Results for point defects in crystals that contain platinum, distance to the site's neighbours, change in volume per atom and density of states near the Fermi level

What follows is a table of distance to the site's neighbours, change in volume per atom and density of states near the Fermi level for 12 point defects in crystals that contain platinum, computed with PBE in VASP.

```
crystal     crystal structure                                                             defect  mean distance to neighbours (Å)  change in volume (%)  DOS within 0.4 eV of the Fermi level (states/eV per atom)
ZnPt                   P4/mmm                                                           12.5% Pd                            2.752                 −0.24                                                        0.2
Ni3PtSi8               P4/mmm                                         Cu-doped, cell of 24 atoms                            2.428                  1.67                                                        0.3
Pt2Ge                   P-62m                                         Al-doped, cell of 27 atoms                            2.592                 −0.19                                                        0.3
PtBi2                    Pa-3                                                             25% Zn                            2.904                  1.93                                                        0.5
Pt2SiGe                P2_1/m                                                           12.5% As                            2.749                  0.53                                                        0.3
PdPt2IrSi4                 Pm                                                           6.25% Al                            2.630                  0.26                                                        0.2
PtSi                     Pnma                                                           12.5% Ag                            2.731                  1.54                                                        0.3
TiPtSi2                Pmn2_1                                                             25% Ge                            2.639                  2.10                                                        0.4
AgPt3              Cu3Au type                                         Zn-doped, cell of 32 atoms                            2.785                 −0.61                                                        0.9
Fe2NiPt                  Cmmm                                                           12.5% Co                            2.621                  0.14                                                        0.8
LiMg2Pt                  R-3m  Au-doped, +2% biaxial strain in the (111) plane, cell of 32 atoms                            2.797                  0.12                                                        0.3
CoPtO2                   R-3m                                         Ga-doped, cell of 28 atoms                            1.971                  1.48                                                        0.3
```

The largest change in volume per atom in the table belongs to TiPtSi2 with 25% Ge at 2.10 %, and the smallest to Zn-doped AgPt3 at −0.61 %. In this table, distance to the site's neighbours and change in volume per atom don't appear to be related in any clear way. Averaged over the 5 crystals that contain silicon, the change in volume per atom is 1.22 %, compared with 0.38 % for the rest.